Using VASP 6.6.1 with r2SCAN, we computed densities of states near the Fermi level for 9 crystals of space group Pnnm. The values follow. These calculations use structures relaxed with PBEsol. Unlike the other columns, the mean atomic mass follows from the formula alone.

| crystal | mean atomic mass (u) | DOS within 0.2 eV of the Fermi level (states/eV per atom) |
|---|---|---|
| WSb2 | 142.45 | 0.7 |
| CoTe2 | 104.71 | 0.9 |
| CuPtGe2 | 100.97 | 0.3 |
| CoSb2 | 100.82 | 0.3 |
| CrSb2 | 98.51 | 0.3 |
| NiAs2 | 69.51 | 0.4 |
| Zn2C | 47.59 | 0.1 |
| Co2C | 43.29 | 0.9 |
| NaO2 | 18.33 | 1.0 |

Across these crystals, the mean atomic mass says little about the density of states near the Fermi level. The highest density of states near the Fermi level belongs to NaO2 (1.0 states/eV per atom), the lowest to Zn2C (0.1 states/eV per atom).